Crystals that contain calcium: calculated volume per atom and density

Calculations with PBE in the unnamed plane-wave code provided the volume per atom and density of 9 crystals that contain calcium, which are listed in the table below. The mean atomic mass follows from the chemical formula, so it does not depend on the calculations.

| crystal | structure | mean atomic mass (u) | volume per atom (Å³) | density (g/cm³) |
|---|---|---|---|---|
| CaPtCl6 | Fm-3m | 56 | 32.76 | 2.8 |
| Ca3Nb | Cu3Au type | 53 | 30.86 | 2.9 |
| CaPd3 | I4/mmm | 90 | 17.75 | 8.4 |
| CaAs2 | I4/mmm | 63 | 24.61 | 4.3 |
| CaRu3 | Cu3Au type | 86 | 16.22 | 8.8 |
| CaBe | NiAs type | 25 | 22.65 | 1.8 |
| Ca2Hf | Pn-3m | 86 | 52.69 | 2.7 |
| Ca2O | P4_2/mcm | 32 | 31.28 | 1.7 |
| CaPtSe2 | P6_3mc | 98 | 22.43 | 7.3 |

The table shows a tendency for the mean atomic mass to be higher in crystals whose density is higher. Ca3Nb and Ca2Hf run against this tendency. Ca3Nb has the higher density of the two (2.9 g/cm³ and 2.7 g/cm³), while its mean atomic mass is lower (53 u and 86 u).

Density equals mean atomic mass over volume per atom, so the larger volume per atom of Ca2Hf, 52.69 Å³ against 30.86 Å³ for Ca3Nb, makes it the less dense crystal despite its heavier atoms. Another counterexample is given by CaRu3 and CaPtSe2. With 8.8 g/cm³, the density of CaRu3 is higher than the 7.3 g/cm³ of CaPtSe2, whereas the mean atomic mass of CaRu3, 86 u, is lower than that of CaPtSe2, 98 u. The smaller density of CaPtSe2 relative to CaRu3 comes from the volume per atom alone: 22.43 Å³ for CaPtSe2 and 16.22 Å³ for CaRu3. This outweighs the heavier atoms of CaPtSe2. Among these crystals, CaRu3 has the highest density, at 8.8 g/cm³, and Ca2O the lowest, at 1.7 g/cm³. With PBE, calculated volumes are usually slightly too large, and the densities correspondingly slightly too low.